Computed formation energy, degree of spin polarisation near the Fermi level and mean nearest-neighbour distance for crystals of space group Immm

The table below gives calculated values of the formation energy, degree of spin polarisation near the Fermi level and mean nearest-neighbour distance for 7 crystals of space group Immm. All calculations used PBEsol as implemented in VASP.

```
crystal  formation energy (eV/atom)  degree of spin polarisation (%)  mean nearest-neighbour distance (Å)
Hf3V2N5                      −1.620                             30.6                                2.127
EuZnGe                       −0.589                             90.9                                2.698
EuZnSi                       −0.553                             90.0                                2.645
BaGdSi4                      −0.453                             18.2                                2.645
AlCo2Rh                      −0.285                             64.2                                2.468
Fe3Co                        −0.016                              4.7                                2.423
Al4Mo                         0.152                              6.7                                2.525
```

At 0.152 eV/atom, the formation energy of Al4Mo is the highest in the table. That of Hf3V2N5, −1.620 eV/atom, is the lowest. Crystals with a higher degree of spin polarisation near the Fermi level tend to have a lower formation energy. One departure from this trend involves EuZnSi and Hf3V2N5: although the degree of spin polarisation near the Fermi level of EuZnSi is higher (90.0 % versus 30.6 %), its formation energy, −0.553 eV/atom, is higher than that of Hf3V2N5, −1.620 eV/atom.